The table below lists the electron–phonon coupling constant, c-axis phonon-limited resistivity at 300 K and electron mean free path at 300 K of 10 crystals that contain nickel. All values were calculated with PBEsol in the unnamed code.

\begin{tabular}{lrrr}
\hline
crystal & electron–phonon coupling λ & c-axis phonon-limited resistivity at 300 K (μΩ cm) & electron mean free path at 300 K (nm) \\
\hline
InNi3 (I4/mmm) & 0.14 & 6.96 & 11.65 \\
ZnNiCu2 (P4/mmm) & 0.11 & 7.15 & 30.54 \\
NiAuSn4 (P4/mmm) & 0.48 & 14.03 & 8.48 \\
LaNi2P2 (I4/mmm) & 0.34 & 17.10 & 7.86 \\
LaNi2Si2 (I4/mmm) & 0.46 & 18.19 & 5.39 \\
Ti2NiW (P4/mmm) & 0.49 & 31.29 & 3.98 \\
Ta2Ni (I4/mcm) & 0.62 & 36.89 & 2.46 \\
ZrNiGe2 (P4/nmm) & 0.32 & 40.85 & 6.05 \\
LuNi2B2C (I4/mmm) & 0.91 & 41.76 & 3.27 \\
ZrNi2Sb (P6\_3/mmc) & 0.44 & 139.58 & 4.12 \\
\hline
\end{tabular}

- Crystals with a longer electron mean free path at 300 K tend to have a lower c-axis phonon-limited resistivity at 300 K.
- Compare ZrNi2Sb with Ta2Ni: although ZrNi2Sb has the longer electron mean free path at 300 K, 4.12 nm as opposed to 2.46 nm, its c-axis phonon-limited resistivity at 300 K (139.58 μΩ cm) is higher than that of Ta2Ni (36.89 μΩ cm).
- No crystal here exceeds ZrNi2Sb in c-axis phonon-limited resistivity at 300 K, which reaches 139.58 μΩ cm, and none falls below InNi3, which comes to 6.96 μΩ cm.